### Calculated density of states near the Fermi level, maximum atomic spin moment and degree of spin polarisation near the Fermi level for crystals of space group Cmcm

Here are 7 crystals of space group Cmcm with their density of states near the Fermi level, maximum atomic spin moment and degree of spin polarisation near the Fermi level. These values come from PBEsol calculations run in VASP. Unlike the other columns, the mean atomic mass is simply worked out from the formula.

\begin{tabular}{lrrrr}
\hline
crystal & mean atomic mass (u) & DOS within 0.2 eV of the Fermi level (states/eV per atom) & max. spin moment of an atom (μB) & degree of spin polarisation (\%) \\
\hline
TiFeO3 & 30.3 & 0.418 & 3.6 & 99.61 \\
LaCrGe2 & 84.0 & 0.634 & 2.9 & 14.04 \\
YCrGe2 & 71.5 & 0.654 & 2.5 & 4.30 \\
LuCrGe2 & 93.1 & 0.730 & 1.8 & 8.90 \\
CoRh & 80.9 & 1.470 & 1.7 & 12.35 \\
ScCrGe2 & 60.6 & 0.785 & 1.6 & 7.25 \\
CsCuBrCl2 & 69.5 & 0.752 & 0.5 & 80.37 \\
\hline
\end{tabular}

- The maximum atomic spin moment ranges from 0.5 μB for CsCuBrCl2 up to 3.6 μB for TiFeO3.
- Looking down the columns, crystals with a larger maximum atomic spin moment usually show a lower density of states near the Fermi level.
- Compare CoRh with CsCuBrCl2. Although CoRh has the larger maximum atomic spin moment, 1.7 μB against 0.5 μB, its density of states near the Fermi level of 1.470 states/eV per atom is higher than that of CsCuBrCl2, 0.752 states/eV per atom.
- In ScCrGe2 1.6 μB, YCrGe2 2.5 μB, LaCrGe2 2.9 μB, one element is replaced by heavier members of the same group, and each step gives a larger value of the maximum atomic spin moment.